Calculated elastic constant C11, Debye temperature and mean nearest-neighbour distance for crystals of three elements

Each row holds one of 9 crystals of three elements, with its elastic constant C11, Debye temperature and mean nearest-neighbour distance as calculated by PBEsol in GPAW.

| crystal | structure | C11 (GPa) | elastic Debye temperature (K) | mean nearest-neighbour distance (Å) |
|---|---|---|---|---|
| AlRu2Mo | Heusler | 355.23 | 436 | 2.6229 |
| CrAlMo | I4mm | 331.19 | 511 | 2.5455 |
| RbMgF3 | cubic perovskite | 130.87 | 469 | 2.1998 |
| AgGaS2 | P3m1 | 122.87 | 284 | 2.4297 |
| CsCaF3 | cubic perovskite | 108.16 | 333 | 2.4345 |
| ZnCdTe2 | P-4m2 | 74.93 | 189 | 2.6782 |
| Cd5Te4Se | R3m | 67.40 | 166 | 2.7478 |
| KAgCl2 | P-3m1 | 45.04 | 152 | 2.8333 |
| Rb2WCl6 | Fm-3m | 23.59 | 160 | 2.6073 |

AlRu2Mo has the highest elastic constant C11 in the table, at 355.23 GPa, and Rb2WCl6 has the lowest, at 23.59 GPa. The Debye temperature and the elastic constant C11 tend to rise together: a higher Debye temperature usually comes with a higher elastic constant C11. The tendency does not hold for CrAlMo and AlRu2Mo. Although CrAlMo has a higher Debye temperature (511 K, against 436 K for AlRu2Mo), its elastic constant C11 of 331.19 GPa is lower than the 355.23 GPa of AlRu2Mo.